Calculations with PBE in VASP 6.6.1 supply the static permittivity and transverse speed of sound of the 15 crystals of four elements gathered in the following table.

```
crystal      structure  static relative permittivity  transverse speed of sound (km/s)
Na3LiBrCl3         R3m                             4                               1.5
CsSbH2O4          P2_1                             7                               1.4
Mg3TeSeS          P3m1                             8                               2.2
CsRbTiCl6        F-43m                             8                               1.3
Mg2Zn2TeSe3       Fmm2                             9                               2.1
Sr4H4BrCl3        I4mm                            10                               2.4
BaSrCl2F2         Imma                            11                               2.1
MgGa4CdO8        F-43m                            11                               3.3
CaCdSn2O6           R3                            12                               2.9
Al2GaAs2P        I-4m2                            13                               3.4
Ca4SnPbO8         P2/m                            14                               3.3
YScAl2O6         P-3m1                            18                               4.7
LaLuAl2O6           R3                            21                               3.8
Cs2TaNbO6         Pmm2                            28                               2.3
Ti2SnPbO6         P4mm                            34                               2.4
```

Between Na3LiBrCl3 and Ti2SnPbO6 lies the full spread in static permittivity, from 4 to 34. As a rule, the transverse speed of sound tends to be higher where the static permittivity is higher. One exception is Cs2TaNbO6: its static permittivity is higher than that of MgGa4CdO8 (28 against 11), yet its transverse speed of sound, 2.3 km/s, is lower than that of MgGa4CdO8, 3.3 km/s. The 8 crystals that contain oxygen have a mean static permittivity of 18, the others one of 9.